# Computed work function and density of states near the Fermi level for films with (100) faces

Here we summarize PBEsol calculations in VASP 6.6.1 of the work function and density of states near the Fermi level for 14 films with (100) faces. The crystal structures were relaxed beforehand with PBE.

```
crystal,crystal structure,film,work function (eV),DOS within 0.2 eV of the Fermi level (states/eV per atom)
TiSi(100),Pnma,9.8 Å,3.030,0.594
Sr2Pb3(100),P4/mbm,16.9 Å,3.133,0.589
Ti3Ta2NbC6(100),C2/m,14.0 Å,4.014,0.370
Al6Co(100),C2/m,8.6 Å,4.171,0.471
LuNi2B2C(100),I4/mmm,6.9 Å,4.353,0.511
Cu2AgSn(100),P2_1/m,10.0 Å,4.388,0.359
TiGa3(100),I4/mmm,9.5 Å,4.439,0.735
VAl3(100),I4/mmm,5.7 Å,4.468,0.703
NiGe(100),Pnma,5.4 Å,4.515,0.683
Fe2As(100),P4/nmm,9.2 Å,4.643,0.923
CoAuSi2(100),Pmn2_1,5.3 Å,4.687,0.515
PdPtSi2(100),Pmn2_1,5.3 Å,4.778,0.455
MgCu2SnSe4(100),C2/m,19.0 Å,5.427,0.324
Cu3Se2(100),P-42_1m,12.8 Å,5.501,0.733
```

In this table there is no clear relation between the work function and the density of states near the Fermi level. Taking only the 3 crystals that contain copper, the mean work function is 5.105 eV. The remaining crystals average 4.203 eV. The crystals Fe2As(100) and CoAuSi2(100) have nearly the same work function, 4.643 eV and 4.687 eV, but clearly different values of density of states near the Fermi level, 0.923 states/eV per atom and 0.515 states/eV per atom. The work function spans from 3.030 eV for TiSi(100) to 5.501 eV for Cu3Se2(100).